Volume per atom and density of crystals of three elements

Listed below are the volume per atom and density of 15 crystals of three elements. All values were calculated with PBEsol using VASP 6.6.1.

```
crystal	structure	volume per atom (Å³)	density (g/cm³)
InAgAu2	F222	17.8	14.370
Al3Ag6Au5	P3m1	16.5	12.295
Hf5C5O2	C2/m	11.8	11.554
Zr2Hf5C7	I4/mmm	12.4	11.123
TaAl4W	Cmmm	15.6	8.393
Pb3IF5	Cmc2_1	19.7	7.905
Zr10CrSb5	I422	21.0	7.768
NbVC2	P-6	11.0	6.311
Ga2CdO4	R3m	11.9	6.279
In4BiSb3	Pmm2	35.5	6.048
Ga2InAs3	C222	24.5	5.420
Sc5Al2As7	C2/m	19.5	4.884
TiSi3O8	P-43m	8.2	4.371
Sc3AlN4	Amm2	13.7	3.303
ZrTiO4	Pmc2_1	18.5	3.043
```

No systematic connection between the density and the volume per atom can be made out from the values listed. For the densities given here, the mean atomic mass (in u) is divided by the volume per atom (in Å³), and the result is multiplied by 1.6605 to obtain g/cm³.

For the 3 crystals that contain indium, the volume per atom averages 25.9 Å³. The remaining crystals average 15.0 Å³. The volume per atom ranges from 8.2 Å³ for TiSi3O8 to 35.5 Å³ for In4BiSb3.